Films with (11-20) faces that contain arsenic and their mean nearest-neighbour distance, electron affinity and ionisation energy

Listed here are 12 films with (11-20) faces that contain arsenic together with their mean nearest-neighbour distance, electron affinity and ionisation energy. The calculations used PBEsol as implemented in the unnamed plane-wave code.

| crystal | crystal structure | film | mean nearest-neighbour distance (Å) | electron affinity (eV) | ionisation energy (eV) |
|---|---|---|---|---|---|
| AsP(11-20) | R3m | 12.7 Å | 2.332 | 4.73 | 4.816 |
| Ga2In3As5(11-20) | R3m | 6.3 Å | 2.517 | 4.64 | 4.968 |
| GaIn2As3(11-20) | P3m1 | 6.3 Å | 2.535 | 4.63 | 4.967 |
| GaInSbAs(11-20) | P3m1 | 10.7 Å | 2.534 | 4.05 | 4.821 |
| RbCd4As3(11-20) | R-3m | 8.9 Å | 2.742 | 3.97 | 4.110 |
| In2SbAs(11-20) | R3m | 8.9 Å | 2.693 | 3.97 | 4.739 |
| Ga2BSbAs2(11-20) | P3m1 | 3.9 Å | 2.232 | 3.91 | 5.138 |
| MgBe2As2(11-20) | P-3m1 | 11.3 Å | 2.333 | 3.81 | 4.579 |
| In4AsP3(11-20) | P3m1 | 4.2 Å | 2.496 | 3.63 | 5.524 |
| BaHfAs2(11-20) | R-3m | 4.0 Å | 2.742 | 2.98 | 3.923 |
| SrCuAs(11-20) | P6_3/mmc | 8.4 Å | 2.565 | 2.92 | 3.466 |
| BaMg2As2(11-20) | P-3m1 | 8.9 Å | 2.743 | 2.85 | 4.093 |

Crystals with a larger mean nearest-neighbour distance mostly have a lower ionisation energy. GaIn2As3(11-20) and MgBe2As2(11-20) go against this: GaIn2As3(11-20) has the larger mean nearest-neighbour distance of the two (2.535 Å against 2.333 Å), yet its ionisation energy is higher, 4.967 eV against 4.579 eV. At the top of the range in mean nearest-neighbour distance stands BaMg2As2(11-20) with 2.743 Å. At the bottom stands Ga2BSbAs2(11-20) with 2.232 Å.